For this part of the work we calculated the formation energy and net spin moment per atom of 10 crystals of two elements, using PBE as implemented in GPAW 26.7.0, and the results are collected in the table below. The mean atomic mass depends only on the formula, so it is not an outcome of the calculations.

| crystal | structure | mean atomic mass (u) | formation energy (eV/atom) | net moment per atom (μB) |
|---|---|---|---|---|
| FeCo | CsCl type | 57 | -0.0678 | 2.273 |
| FeCo3 | C2/m | 58 | 0.0185 | 1.862 |
| Mn5Ge3 | P6_3/mcm | 62 | -0.0880 | 1.653 |
| Co2Ru | C2/m | 73 | 0.1672 | 0.936 |
| TiCo3 | I4/mmm | 56 | -0.1967 | 0.772 |
| Ni3Pd5 | Cmm2 | 89 | 0.0405 | 0.508 |
| ZrV | Cmmm | 71 | 0.2941 | 0.498 |
| TiCu | P4/mmm | 56 | -0.0620 | 0.457 |
| Mn2Si5 | P4/mmm | 36 | -0.1795 | 0.132 |
| NiCu | CsCl type | 61 | 0.0954 | 0.104 |

The table suggests that a higher formation energy goes, more often than not, with a higher mean atomic mass. This tendency does not hold everywhere. FeCo3 has a higher formation energy than Mn5Ge3 (0.0185 eV/atom against -0.0880 eV/atom), yet its mean atomic mass of 58 u is lower than the 62 u of Mn5Ge3.